The following table gives 7 point defects in crystals that contain zinc together with their outward shift of the neighbours, maximum shift of a host atom and defect formation energy, as obtained from SevenNet-l3i5 calculations run in SevenNet.

| crystal | crystal structure | defect | mean outward shift of neighbours (Å) | max. shift of a host atom (Å) | defect formation energy (eV) |
|---|---|---|---|---|---|
| ZnAl2O4 | spinel | Al-on-Zn antisite, cell of 28 atoms | -0.123 | 0.13 | -0.5 |
| ZnCdSn2O6 | R3 | Zn-on-Cd antisite, cell of 40 atoms | -0.091 | 0.15 | -0.3 |
| MgZn4O5 | R3m | O vacancy (site 2 of 5), cell of 29 atoms | -0.217 | 0.26 | 4.0 |
| Zn2SiGeN4 | Pc | N vacancy (site 2 of 4), cell of 31 atoms | -0.069 | 0.32 | 3.5 |
| Zn3TeSeS | P3m1 | Te vacancy, cell of 23 atoms | -0.405 | 0.77 | 2.6 |
| Zn6SeS5 | P3m1 | S vacancy (site 3 of 5), cell of 35 atoms | -0.020 | 1.03 | 3.7 |
| K4ZnAsP | R3m | Zn vacancy, cell of 27 atoms | -1.129 | 2.09 | 1.2 |

If you compare the outward shift of the neighbours with the maximum shift of a host atom crystal by crystal, no clear trend appears. The outward shift of the neighbours ranges from -1.129 Å for the Zn vacancy in K4ZnAsP up to -0.020 Å for the S vacancy in Zn6SeS5.

All defects considered here are neutral, and their energies refer to atoms exchanged with the pure elements.